This memo covers 18 crystals that contain nitrogen. For each one the table gives density of states near the Fermi level and mean nearest-neighbour distance, as calculated with PBEsol in GPAW.

```
crystal            DOS within 0.2 eV of the Fermi level (states/eV per atom)  mean nearest-neighbour distance (Å)
NbAlN2 (R-3m)                                                            0.2                                 2.07
Zn3SbN (Pm-3m)                                                           0.2                                 2.29
VMo3N4 (P-3m1)                                                           0.4                                 2.12
ZrHf2TaN4 (I-4m2)                                                        0.3                                 2.23
TiNb3N4 (Pmm2)                                                           0.4                                 2.16
TaMoCN (R3m)                                                             0.4                                 2.13
Al4As3N (Pmm2)                                                           0.0                                 2.19
MoN (rock salt)                                                          0.8                                 2.14
Zr4Al2CN (P-3m1)                                                         0.4                                 2.44
HfWN (Cm)                                                                0.3                                 2.11
ZrMoCN (P-3m1)                                                           0.6                                 2.22
ScNbN2Cl2 (P-6m2)                                                        0.7                                 2.12
In2SbN (R3m)                                                             0.4                                 2.34
WMoN2 (P-3m1)                                                            0.4                                 2.16
NbMo2N3 (P-3m1)                                                          0.6                                 2.15
ZrWN2 (P4/mmm)                                                           0.5                                 2.21
ZrHfNbN3 (I4mm)                                                          0.4                                 2.20
HfTaCN (P3m1)                                                            0.2                                 2.22
```

The mean nearest-neighbour distance is largest for Zr4Al2CN, at 2.44 Å, and smallest for NbAlN2, at 2.07 Å. We could not find any clear link between mean nearest-neighbour distance and density of states near the Fermi level in these results.

One caveat: not all of these crystals are known to be makeable, and calculations of this kind do not settle that. Some are paper-only.